## Band gaps calculated for crystals that contain boron

The values in the table were obtained from G0W0@r2SCAN calculations in VASP and cover the band gaps of 6 crystals that contain boron. The crystal structures had been relaxed beforehand with PBEsol. The mean atomic mass was derived from the formula of each crystal rather than calculated.

| crystal | structure | mean atomic mass (u) | band gap (eV) |
|---|---|---|---|
| Na2BH4ClO4 | P4/nmm | 13.4 | 8.005 |
| AlBN2 | P3m1 | 16.5 | 5.830 |
| ScBN2 | P3m1 | 20.9 | 3.029 |
| GaBN2 | P3m1 | 27.1 | 4.984 |
| InBN2 | P3m1 | 38.4 | 1.765 |
| Al2BAs3 | Imm2 | 48.3 | 1.496 |

The mean atomic mass and the band gap mostly ran in opposite directions: crystals with a higher mean atomic mass generally showed a smaller band gap. GaBN2 did not follow this tendency. Its mean atomic mass was higher than that of ScBN2 (27.1 u against 20.9 u), yet its band gap was larger, at 4.984 eV against 3.029 eV. The band gap decreased step by step along AlBN2 5.830 eV, GaBN2 4.984 eV, InBN2 1.765 eV, where only one element changed, going down its group. Na2BH4ClO4 gave the largest band gap of all the crystals listed (8.005 eV), and Al2BAs3 gave the smallest band gap (1.496 eV).